# Crystals that contain lithium compared by minimum direct gap and maximum zone-centre phonon frequency without LO shift

The table below lists the calculated minimum direct gap and maximum zone-centre phonon frequency without LO shift of 17 crystals that contain lithium. All values were obtained with PBE in the unnamed code.

```
crystal     structure  minimum direct gap (eV)  max. phonon at Γ, no LO shift (cm⁻¹)
LiBr        rock salt                    4.915                                   141
Na4LiBr5       I4/mmm                    4.065                                   228
NaLiBrCl          R3m                    4.481                                   287
LiI          wurtzite                    4.382                                   291
LiAgF2          I-42d                    1.370                                   455
LiCuO          I4/mmm                    1.749                                   592
Li3N           P6/mmm                    1.268                                   667
LiAg3O2          R-3m                    0.893                                   749
SrLi2Ta2O7     I4/mmm                    2.667                                   755
Li2Ta2PbO7     I4/mmm                    2.873                                   758
Li2ZrTeO6          R3                    3.186                                   761
Li2Nb2PbO7     I4/mmm                    2.222                                   763
Li2TaSbO6          R3                    3.402                                   814
Li2TaPO6           R3                    3.939                                   902
CsLiWO4         F-43m                    4.482                                   953
LiReO4          Fd-3m                    4.175                                   976
LiAgH2         Pmn2_1                    2.023                                  1228
```

The minimum direct gap ranges from 0.893 eV for LiAg3O2 to 4.915 eV for LiBr. No consistent connection between minimum direct gap and maximum zone-centre phonon frequency without LO shift can be read from these values.

Averaged over the 3 crystals that contain silver, the minimum direct gap is 1.429 eV. For the remainder, the average is 3.415 eV. NaLiBrCl and CsLiWO4 have nearly the same minimum direct gap, 4.481 eV and 4.482 eV, but clearly different maximum zone-centre phonon frequencies without LO shift: 287 cm⁻¹ and 953 cm⁻¹.